Listed here are 14 crystals of three elements with their formation energy, volume per atom and density of states near the Fermi level. All values were calculated with MS-PBEl in VASP 6.6.1.

```
crystal          structure  formation energy (eV/atom)  volume per atom (Å³)  DOS within 0.2 eV of the Fermi level (states/eV per atom)
VW2N3                  R32                      -0.376                  9.70                                                       0.51
NbAlN2                P3m1                      -0.796                 12.04                                                       0.45
LaAgO3    cubic perovskite                      -1.480                 13.60                                                       0.17
InWO4                 Cmmm                      -1.642                 12.34                                                       0.20
TiTaAl6             P4/mmm                      -0.357                 15.88                                                       0.27
TiNbAl4               Amm2                      -0.397                 16.03                                                       0.41
GaHgTe2             I4/mcm                      -0.086                 28.88                                                       0.49
Ga4CuIr               I422                      -0.262                 15.31                                                       0.42
CoNiSe2               R-3m                      -0.015                 18.21                                                       0.63
Nb2GaC                R-3m                      -0.505                 14.56                                                       0.44
Ti2GaC                R-3m                      -0.782                 13.66                                                       0.32
Nb2CuSi2              Immm                      -0.493                 14.50                                                       0.44
Ta2WB6                R-3m                      -0.412                  9.04                                                       0.35
In4CoPd             P4/mmm                      -0.165                 20.57                                                       0.57
```

On the whole, the formation energy follows the volume per atom, with a larger volume per atom usually accompanied by a higher formation energy. For LaAgO3 and Ta2WB6, the tendency is reversed. Although LaAgO3 has the larger volume per atom (13.60 Å³ against 9.04 Å³), its formation energy of -1.480 eV/atom is lower than that of Ta2WB6, -0.412 eV/atom. With almost equal volume per atom, 13.60 Å³ for LaAgO3 and 13.66 Å³ for Ti2GaC, the two differ clearly in formation energy: -1.480 eV/atom against -0.782 eV/atom.